## C-axis lattice thermal conductivity at 300 K and elastic constant C11 in crystals that contain antimony

This table covers 10 crystals that contain antimony. Its columns hold the c-axis lattice thermal conductivity at 300 K and elastic constant C11, which we obtain from PBEsol calculations in the unnamed plane-wave code.

\begin{tabular}{lrrr}
\hline
crystal & structure & c-axis lattice thermal conductivity at 300 K (W/(m K)) & C11 (GPa) \\
\hline
In6Sb2AsP3 & P3m1 & 5.7 & 90 \\
Al2Ga4Sb3P3 & P3m1 & 7.7 & 113 \\
GaIn6Sb7 & R3m & 8.1 & 76 \\
In3SbAsP & P3m1 & 8.3 & 89 \\
Al3Ga2InSb6 & P3m1 & 8.9 & 89 \\
Al6SbAs3P2 & P3m1 & 12.2 & 127 \\
Ga3SbAsP & P3m1 & 15.5 & 121 \\
Ga5Sb4As & R3m & 16.4 & 101 \\
Al3SbAsP & P3m1 & 18.0 & 122 \\
B3SbAsP & P3m1 & 86.4 & 293 \\
\hline
\end{tabular}

The c-axis lattice thermal conductivity at 300 K and the elastic constant C11 mostly go up together in this table. The tendency fails for Al3Ga2InSb6 against Al2Ga4Sb3P3: the c-axis lattice thermal conductivity at 300 K of Al3Ga2InSb6 is higher (8.9 W/(m K) versus 7.7 W/(m K)), and still its elastic constant C11 is lower (89 GPa versus 113 GPa). B3SbAsP has the highest elastic constant C11 in the table, 293 GPa, and GaIn6Sb7 has the lowest elastic constant C11, 76 GPa.

Calculations of this kind do not tell us whether all of these crystals can be made. Some of them exist only on paper.